Computed values for crystals of space group C2: band gaps

Below, the band gaps of 8 crystals of space group C2 are shown. These values were obtained from r2SCAN calculations in VASP 6.6.1. The crystal structures were relaxed beforehand with PBE. This is a different method. The mean atomic mass was not calculated here. It is given by the chemical formula alone.

```
crystal,mean atomic mass (u),band gap (eV)
Li2TaNbO6,38,4.20
ZrSi2O6,27,5.69
ScTaGePb3,153,0.00
Li4TaSbO6,36,3.30
TaNbBi2,173,0.00
HfSi2O6,37,5.59
HfTi2O6,41,4.19
TiSi2O6,22,4.56
```

A tendency is seen between band gap and mean atomic mass. Where the band gap is larger, the mean atomic mass is mostly lower. Li2TaNbO6 is an exception. Its band gap is larger than that of Li4TaSbO6 (4.20 eV against 3.30 eV). Yet its mean atomic mass, 38 u, is higher than that of Li4TaSbO6, 36 u.